The table listed the formation energy and density of 8 crystals of three elements, calculated with SevenNet-0 in SevenNet 0.13.0.

| crystal | structure | formation energy (eV/atom) | density (g/cm³) |
|---|---|---|---|
| InNiPd | P4/nmm | -0.2045 | 9.56 |
| GaCu6Sn | P-3m1 | -0.0411 | 8.73 |
| MnCr2Sb3 | P-3m1 | 0.0023 | 7.11 |
| WSi2C3 | P3m1 | 0.0052 | 6.85 |
| YCu3Te3 | R-3 | -0.5354 | 6.55 |
| MgZn3O4 | Pm-3m | -1.6936 | 5.87 |
| AlGaO3 | C2/m | -2.4540 | 4.63 |
| TiC2O6 | C222 | -1.5790 | 2.66 |

The highest density was calculated for InNiPd, at 9.56 g/cm³, and the lowest density for TiC2O6, at 2.66 g/cm³. A higher formation energy mostly went together with a higher density. The tendency did not hold for WSi2C3 and InNiPd. With a higher formation energy (0.0052 eV/atom against -0.2045 eV/atom), WSi2C3 nevertheless had the lower density of the two (6.85 g/cm³ against 9.56 g/cm³). The 3 crystals that contain oxygen had a mean density of 4.39 g/cm³, the others a mean of 7.76 g/cm³.